We ran PBEsol calculations in VASP 6.6.1 for 10 point defects in crystals that contain nitrogen, and the table shows the resulting gap between filled and empty levels and maximum atomic spin moment. The geometries going into these calculations come from a prior relaxation with PBE.

```
crystal      crystal structure                                      defect  gap between filled and empty levels (eV)  max. spin moment of an atom (μB)
ScAlN2                  Pmn2_1                Sc vacancy, cell of 31 atoms                                      0.00                              0.48
Li16Nb2N8O                 R-3   N vacancy (site 1 of 2), cell of 26 atoms                                      0.00                              0.31
GaIn3N4                   P3m1  In vacancy (site 1 of 3), cell of 31 atoms                                      0.00                              0.52
YScAlN3                   P3m1                   C-doped, cell of 24 atoms                                      0.00                              0.26
BN                    wurtzite                 B vacancy, cell of 47 atoms                                      0.38                              0.42
GaAlN2                      Cm           Ga interstitial, cell of 49 atoms                                      0.17                              0.21
Mg2SiSnN4                  I-4                Si vacancy, cell of 39 atoms                                      0.08                              0.54
TaNbAl2N4O2                 P1  Al vacancy (site 1 of 2), cell of 29 atoms                                      0.00                              0.58
ScN                  rock salt            C interstitial, cell of 55 atoms                                      0.00                              0.00
GaN                   wurtzite                Ga vacancy, cell of 35 atoms                                      0.04                              0.44
```

Of all entries, the C interstitial in ScN has the smallest maximum atomic spin moment and the Al vacancy in TaNbAl2N4O2 the largest, at 0.00 μB and 0.58 μB respectively. If you compare maximum atomic spin moment with gap between filled and empty levels row by row, no consistent trend shows up. Of the crystals in the table, 3 contain scandium. Their mean maximum atomic spin moment is 0.25 μB, while the rest average 0.43 μB.